For 15 crystals that contain manganese, the density of states near the Fermi level, degree of spin polarisation near the Fermi level and maximum atomic spin moment were calculated with PBEsol using VASP 6.6.1. The results are tabulated below. Mean atomic masses were taken from the chemical formulas, not from the calculations. These calculations did not show whether all of these crystals can be made, and some exist only on paper.

<table>
<tr><th>crystal</th><th>DOS within 0.2 eV of the Fermi level (states/eV per atom)</th><th>degree of spin polarisation (%)</th><th>mean atomic mass (u)</th><th>max. spin moment of an atom (μB)</th></tr>
<tr><td>NbMnPb (P-62m)</td><td>0.8</td><td>13.52</td><td>118</td><td>3.136</td></tr>
<tr><td>GdMn (CsCl type)</td><td>1.1</td><td>38.62</td><td>106</td><td>6.683</td></tr>
<tr><td>MnSnBiN (P3m1)</td><td>0.5</td><td>2.38</td><td>99</td><td>3.638</td></tr>
<tr><td>MnHgSeS (R3m)</td><td>0.4</td><td>25.33</td><td>92</td><td>2.557</td></tr>
<tr><td>MnFe2Pt (I4/mmm)</td><td>0.9</td><td>4.55</td><td>90</td><td>3.091</td></tr>
<tr><td>MnCoPt2B2 (Cm)</td><td>0.7</td><td>25.39</td><td>88</td><td>2.843</td></tr>
<tr><td>MnFe2PtGe2 (P3m1)</td><td>0.8</td><td>20.26</td><td>84</td><td>3.003</td></tr>
<tr><td>MnInGe (P4/nmm)</td><td>0.6</td><td>11.69</td><td>81</td><td>2.303</td></tr>
<tr><td>MnWB2 (Amm2)</td><td>0.4</td><td>10.22</td><td>65</td><td>1.877</td></tr>
<tr><td>Ti2MnAl2FePd2 (P-4m2)</td><td>0.4</td><td>26.03</td><td>59</td><td>0.983</td></tr>
<tr><td>MnNi3N (P4/mmm)</td><td>1.0</td><td>11.82</td><td>49</td><td>2.633</td></tr>
<tr><td>K2MnAuF6 (Fm-3m)</td><td>0.1</td><td>100.00</td><td>44</td><td>3.739</td></tr>
<tr><td>Mn3Al2Co3N2 (Pmmm)</td><td>0.8</td><td>5.97</td><td>42</td><td>0.886</td></tr>
<tr><td>Mn2Al3Co (P4/mmm)</td><td>0.5</td><td>28.45</td><td>42</td><td>2.247</td></tr>
<tr><td>MnFe3B4 (Pm)</td><td>0.6</td><td>68.93</td><td>33</td><td>1.652</td></tr>
</table>

GdMn had the largest maximum atomic spin moment, at 6.683 μB, and Mn3Al2Co3N2 the smallest, at 0.886 μB. A higher mean atomic mass tended to go with a larger maximum atomic spin moment. Against this, MnHgSeS had a higher mean atomic mass than K2MnAuF6 (92 u and 44 u), while its maximum atomic spin moment was smaller (2.557 μB and 3.739 μB). The 3 crystals that contain aluminium had a mean maximum atomic spin moment of 1.372 μB. The others had a mean of 3.096 μB.